The table below lists the maximum gap near the Fermi level and maximum atomic spin moment of 10 point defects in crystals that contain tellurium, calculated with r2SCAN in VASP 6.6.1.

| crystal | crystal structure | defect | max. gap near the Fermi level (eV) | max. spin moment of an atom (μB) |
|---|---|---|---|---|
| ZnHg2TeS2 | Imm2 | Te-on-Zn antisite, cell of 30 atoms | 0.31 | 0.0 |
| PtTe2 | – | 4.17% P, sheet | 0.36 | 0.2 |
| Ga2Ag2Te3S | C2 | Sb-doped, cell of 32 atoms | 0.47 | 0.2 |
| Mg4TeSe3 | P-43m | Mg vacancy, cell of 31 atoms | 2.22 | 0.3 |
| Rb2Te | antifluorite | P-doped, cell of 24 atoms | 1.43 | 0.3 |
| CuPb2TeO6 | I4/m | P-doped, cell of 50 atoms | 0.40 | 0.6 |
| CdTe | zinc blende | Ru-doped, cell of 32 atoms | 0.48 | 1.5 |
| Sr2NiTeO6 | I4/m | Ca-doped, cell of 50 atoms | 1.78 | 1.7 |
| GeTe | R3m | 3.7% Cr | 0.29 | 3.9 |
| Li4Nb3Mn3Te2O16 | Cm | Li vacancy (site 1 of 4), cell of 27 atoms | 0.79 | 4.5 |

Across the table, the maximum atomic spin moment gave no clear indication of the maximum gap near the Fermi level. Of the crystals in the table, the Mg vacancy in Mg4TeSe3 had the largest maximum gap near the Fermi level (2.22 eV) and GeTe with 3.7% Cr the smallest maximum gap near the Fermi level (0.29 eV).